### Band gap, work function and mean nearest-neighbour distance across films with (010) faces that contain selenium

The table lists the band gap, work function and mean nearest-neighbour distance of 11 films with (010) faces that contain selenium, calculated with PBE in VASP.

| crystal | crystal structure | film | band gap (eV) | work function (eV) | mean nearest-neighbour distance (Å) |
|---|---|---|---|---|---|
| Nb2Se3(010) | P2_1/m | 6.9 Å | 0.000 | 4.84 | 2.4979 |
| Rb2Pd3Se4(010) | Fddd | 8.5 Å | 0.000 | 4.34 | 2.6836 |
| TeSe(010) | – | 9 Å, Se at the surface | 0.000 | 4.71 | 2.6143 |
| PdTeSe(010) | P2_1/c | 9.6 Å | 0.000 | 4.79 | 2.5985 |
| PdSe2(010) | Pa-3 | 9.4 Å | 0.000 | 4.85 | 2.4750 |
| Pb6Se5S(010) | C2/m | 6.6 Å | 0.000 | 4.39 | 2.9909 |
| Cu2GeSe3(010) | Imm2 | 17.8 Å | 0.000 | 4.82 | 2.3922 |
| TaNbSe3(010) | P2_1/m | 3.4 Å | 0.000 | 4.61 | 2.5255 |
| Pb6SeS5(010) | C2/m | 6.4 Å | 0.000 | 4.27 | 2.8515 |
| InSe(010) | Pnnm | 22.2 Å | 0.000 | 4.37 | 2.7005 |
| CaZn3Se4(010) | Amm2 | 5.1 Å | 0.000 | 5.15 | 2.4470 |

Crystals with a larger work function tend to have a smaller mean nearest-neighbour distance. Compare PdSe2(010) and Cu2GeSe3(010): PdSe2(010) has the larger work function, 4.85 eV against 4.82 eV, yet its mean nearest-neighbour distance of 2.4750 Å is larger than the 2.3922 Å found for Cu2GeSe3(010). In this set, the mean nearest-neighbour distance is largest for Pb6Se5S(010) (2.9909 Å) and smallest for Cu2GeSe3(010) (2.3922 Å).